## Density of states near the Fermi level and work function in films that contain molybdenum, computed values

Below are density of states near the Fermi level and work function for 7 films that contain molybdenum. All numbers come from PBEsol calculations run in VASP.

| crystal | crystal structure | film | DOS within 0.2 eV of the Fermi level (states/eV per atom) | work function (eV) |
|---|---|---|---|---|
| NbMoB4(11-20) | P6/mmm | 4.6 Å | 0.222 | 5.087 |
| TaMo(010) | – | 14 Å, Ta at the surface | 0.764 | 4.744 |
| Ti2Mo3(100) | C2/m | 12.7 Å | 1.156 | 3.511 |
| TaWMo(110) | I4mm | 6.7 Å | 0.991 | 4.784 |
| Ta2MoB6(11-20) | – | 9 Å, Mo at the surface | 0.460 | 5.336 |
| Ta5Nb2W5Mo3(100) | – | 8 Å, Nb at the surface | 1.100 | 4.074 |
| ReMo4(100) | C2/m | 6.4 Å | 1.230 | 4.306 |

The density of states near the Fermi level ranges from 0.222 states/eV per atom for NbMoB4(11-20) to 1.230 states/eV per atom for ReMo4(100). Crystals with a larger work function mostly have a lower density of states near the Fermi level, though not in every case. TaWMo(110) and TaMo(010) go against this: TaWMo(110) has the larger work function (4.784 eV against 4.744 eV), yet its density of states near the Fermi level is higher, 0.991 states/eV per atom against 0.764 states/eV per atom.